For 6 crystals of space group I-42d that contain oxygen, the lattice parameter c and volume per atom were calculated with MACE-MPA-0+D3(BJ) using MACE 0.3.16. The results are given in the table.

```
crystal,c (Å),volume per atom (Å³)
Mg2GeO4,6.734,12.3
GeO2,7.575,16.3
SiO2,7.329,14.8
CO2,6.009,7.9
SnO2,8.147,22.0
Zn2SiO4,6.499,11.6
```

The volume per atom ranges from 7.9 Å³ for CO2 to 22.0 Å³ for SnO2. The order of the crystals by lattice parameter c coincides with their order by volume per atom, without exception.